Calculated gap between filled and empty levels, distance to the site's neighbours and change in volume per atom for rubidium-doped crystals

All 8 rubidium-doped crystals in the table were calculated in GPAW with PBEsol, and the gap between filled and empty levels, distance to the site's neighbours and change in volume per atom given are the resulting values.

```
crystal,crystal structure,defect,gap between filled and empty levels (eV),mean distance to neighbours (Å),change in volume (%)
KHF2,I4/mcm,"Rb-doped, cell of 32 atoms",7.048,2.8244,2.0
K2NaCl3,P-3m1,"Rb-doped, cell of 24 atoms",4.986,3.1566,1.4
K2PtH4,I4/mmm,"Rb-doped, cell of 28 atoms",2.574,2.8873,1.9
KMgH3,cubic perovskite,"Rb-doped, cell of 40 atoms",2.350,2.8406,1.0
CsH,rock salt,"Rb-doped, cell of 54 atoms",2.057,3.0299,-0.6
CsSi,I4_1/acd,"Rb-doped, cell of 32 atoms",1.097,3.7839,-0.5
K4HgP2,R-3m,"Rb-doped, cell of 28 atoms",0.985,3.6480,0.8
BaCu2S2,I4/mmm,"Rb-doped, cell of 25 atoms",0.000,3.2715,0.5
```

Rb-doped CsSi has the largest distance to the site's neighbours in the table, at 3.7839 Å, while Rb-doped KHF2 has the smallest distance to the site's neighbours, at 2.8244 Å. There is a general tendency here: where the distance to the site's neighbours is larger, the gap between filled and empty levels is usually smaller. Comparing Rb-doped K2NaCl3 and Rb-doped KMgH3 shows an exception. The distance to the site's neighbours is larger for Rb-doped K2NaCl3 (3.1566 Å) than for Rb-doped KMgH3 (2.8406 Å). The gap between filled and empty levels, however, is larger for Rb-doped K2NaCl3 (4.986 eV) than for Rb-doped KMgH3 (2.350 eV). Likewise, Rb-doped CsSi and Rb-doped BaCu2S2 do not follow the trend. The distance to the site's neighbours of Rb-doped CsSi is larger, at 3.7839 Å against 3.2715 Å for Rb-doped BaCu2S2, yet the gap between filled and empty levels of Rb-doped CsSi, 1.097 eV, is larger than that of Rb-doped BaCu2S2, 0.000 eV. Rb-doped KHF2 and Rb-doped KMgH3 have almost the same distance to the site's neighbours (2.8244 Å and 2.8406 Å), but their gap between filled and empty levels differs clearly: 7.048 eV against 2.350 eV. Averaged over the 4 entries that contain hydrogen, the distance to the site's neighbours comes to 2.8956 Å, against 3.4650 Å for the remaining crystals.